# Exercise: band gap on the k-point mesh, formation energy, maximum atomic spin moment and volume per atom of crystals of space group Pnma

Below are 11 crystals of space group Pnma. Their band gap on the k-point mesh, formation energy, maximum atomic spin moment and volume per atom were computed at the PBE+U level with VASP 6.6.1. Zero stands for any gap under 0.1 eV. Calculations of this kind do not tell us whether all of these crystals can be made. Some of them exist only on paper.

| crystal | gap on the k-point mesh (eV) | formation energy (eV/atom) | max. spin moment of an atom (μB) | volume per atom (Å³) |
|---|---|---|---|---|
| NaCoF3 | 3.44 | −2.633 | 2.77 | 12.2 |
| Na2VO3F | 3.60 | −2.486 | 0.00 | 14.8 |
| VCrPbO4 | 1.54 | −2.094 | 3.00 | 12.0 |
| KMnCrO4 | 0.00 | −2.016 | 3.57 | 12.0 |
| CrCdGeO4 | 0.15 | −1.880 | 3.74 | 13.6 |
| KNa2MnO3 | 0.25 | −1.744 | 3.89 | 15.4 |
| EuBi2S4 | 1.30 | −1.155 | 6.73 | 26.5 |
| GdZnPt | 0.00 | −0.913 | 6.91 | 20.3 |
| GdCoGe | 0.00 | −0.593 | 6.94 | 18.0 |
| GdRuSn | 0.00 | −0.493 | 6.94 | 22.2 |
| NiCuAgO2 | 0.00 | −0.449 | 1.39 | 12.8 |

For NiCuAgO2 the formation energy is −0.449 eV/atom, the highest value in the table. For NaCoF3 it is −2.633 eV/atom, the lowest value. Next we compare the formation energy with the band gap on the k-point mesh. Crystals with a higher formation energy mostly have a smaller band gap on the k-point mesh.

An example against the trend is EuBi2S4 compared with KMnCrO4. With −1.155 eV/atom against −2.016 eV/atom, EuBi2S4 has the higher formation energy. Its band gap on the k-point mesh, however, is larger: 1.30 eV against 0.00 eV. Of the crystals in the table, 3 contain gadolinium. Their average formation energy is −0.666 eV/atom. For the remaining crystals the average is −1.807 eV/atom.